Point defects in crystals that contain gallium compared by defect formation energy, maximum shift of a host atom and outward shift of the neighbours

Each row is one of 10 point defects in crystals that contain gallium. The columns give defect formation energy, maximum shift of a host atom and outward shift of the neighbours. Every value was calculated with PET-OMat-S, using UPET 0.3.1.

| crystal | crystal structure | defect | defect formation energy (eV) | max. shift of a host atom (Å) | mean outward shift of neighbours (Å) |
|---|---|---|---|---|---|
| GaP | zinc blende | Ga-on-P antisite, cell of 32 atoms | 3.35 | 0.081 | 0.1 |
| Sc2AlGaO6 | R3 | Sc-on-Ga antisite, cell of 40 atoms | -4.15 | 0.095 | 0.1 |
| ScAl2GaO6 | R3 | Ga-on-Sc antisite, cell of 40 atoms | 4.13 | 0.106 | -0.1 |
| Ga3In2As3P2 | Cm | As-on-Ga antisite (next to 2 As and 2 P), cell of 30 atoms | 1.92 | 0.136 | 0.1 |
| GaInSb2 | P3m1 | Sb-on-In antisite, cell of 36 atoms | 1.14 | 0.144 | 0.1 |
| Al2GaInSb4 | P3m1 | In-on-Ga antisite, cell of 32 atoms | 0.09 | 0.156 | 0.1 |
| AlGaSbAs | Pm | As-on-Sb antisite (site 3 of 4), cell of 32 atoms | -0.35 | 0.165 | -0.1 |
| AlGa3P4 | Amm2 | P vacancy (next to 4 Ga), cell of 31 atoms | 3.13 | 0.170 | -0.1 |
| Ga3InP4 | R3m | P vacancy (site 1 of 4), cell of 31 atoms | 3.06 | 0.320 | -0.1 |
| Ca4LiGaAs4 | Cm | Ca vacancy (6-fold site), cell of 29 atoms | 4.17 | 0.340 | 0.1 |

At the top of the defect formation energy range is the Ca vacancy in Ca4LiGaAs4, with 4.17 eV. At the bottom is the Sc-on-Ga antisite in Sc2AlGaO6, with -4.15 eV. No clear trend links the maximum shift of a host atom to the defect formation energy here.